**Table of formation energy and volume per atom for crystals of space group I4/mmm**

SevenNet 0.13.0 was used with SevenNet-0 to calculate the formation energy and volume per atom of the 11 crystals of space group I4/mmm tabulated below. Please note that the mean atomic mass is fixed by the formula alone and is not one of the calculated quantities.

```
crystal	formation energy (eV/atom)	volume per atom (Å³)	mean atomic mass (u)
MgIn2O4	-1.49	12.2	45.42
BaLa2Cu2O6	-2.27	14.4	58.02
CoCu8	0.08	11.7	63.03
CeAl2Ga2	-0.44	19.8	66.71
Ti2TaNbCo12	-0.25	11.8	67.30
LaRu2Si2	-0.90	18.0	79.44
BaRu2P2	-0.97	20.4	80.28
Zr2Cu	-0.11	19.5	82.00
TiPd2	-0.65	15.6	86.90
SrCaBi	-0.72	37.1	112.23
Hf2Ag	-0.13	20.8	154.95
```

On the whole, volume per atom and mean atomic mass rise together: where the volume per atom is larger, the mean atomic mass tends to be higher as well. CeAl2Ga2 and TiPd2 go against this tendency. The volume per atom of CeAl2Ga2 is larger (19.8 Å³ compared with 15.6 Å³), but its mean atomic mass, at 66.71 u, is lower than the 86.90 u of TiPd2. The same holds for MgIn2O4 compared with CoCu8: although the volume per atom of MgIn2O4 (12.2 Å³) is larger than that of CoCu8 (11.7 Å³), the mean atomic mass of MgIn2O4 is lower, at 45.42 u against 63.03 u.